For 10 crystals of space group Pmma that contain oxygen, density, formation energy and mean nearest-neighbour distance were calculated with MACE-MPA-0 in MACE and are tabulated below.

```
crystal    density (g/cm³)  formation energy (eV/atom)  mean nearest-neighbour distance (Å)
TiSnO4               2.331                      −2.281                               1.8574
HfSiO4               3.230                      −3.151                               1.7334
ScAl2GaO6            4.553                      −2.876                               1.8900
HfSnO4               4.788                      −2.593                               1.9843
Ba2SO                4.966                      −2.184                               2.9078
SrCaGe2O6            5.490                      −2.338                               2.0591
ZrSnO4               5.841                      −2.640                               2.1033
InAg3O2              6.758                      −0.280                               2.1326
CaPbO2               6.769                      −2.036                               2.3208
InAu3O2             10.693                      −0.198                               2.0985
```

Mean nearest-neighbour distance and density tend to increase together across the table. An exception is Ba2SO: its mean nearest-neighbour distance is larger than that of InAu3O2 (2.9078 Å against 2.0985 Å), yet its density is lower (4.966 g/cm³ against 10.693 g/cm³).

Extremes of density: InAu3O2 at 10.693 g/cm³ and TiSnO4 at 2.331 g/cm³. For InAg3O2 and InAu3O2, the mean nearest-neighbour distances are close (2.1326 Å, 2.0985 Å), the densities distinctly apart (6.758 g/cm³, 10.693 g/cm³).